# Table of effective electron mass and band gap for crystals that contain mercury

In this experiment the effective electron mass and band gap of 7 crystals that contain mercury were computed with PBE, and VASP 6.6.1 was used for all runs. The table collects the results.

```
crystal,structure,electron mass (mₑ),band gap (eV)
ZnHgPb6Te8,P2/m,0.14,0.422
Zn2Hg2SnS5,Imm2,0.41,0.813
Mg2Hg2TeSe3,Cm,0.07,0.299
Zn2CdHgTe4,Cm,0.03,0.304
CaMg2HgS4,R3m,0.41,1.255
NaCu2AuHg2I8,F222,0.18,0.529
HgSO4,Pmn2_1,0.36,1.329
```

The largest band gap in this set belongs to HgSO4 (1.329 eV) and the smallest to Mg2Hg2TeSe3 (0.299 eV). In most pairs of crystals, the one with the larger band gap also has the larger effective electron mass.

The tendency does not hold for HgSO4 compared with Zn2Hg2SnS5. With 1.329 eV its band gap is larger than the 0.813 eV of Zn2Hg2SnS5, while its effective electron mass of 0.36 mₑ is smaller than 0.41 mₑ. A mean band gap of 1.132 eV is found for the 3 crystals that contain sulfur, compared with 0.389 eV for all others.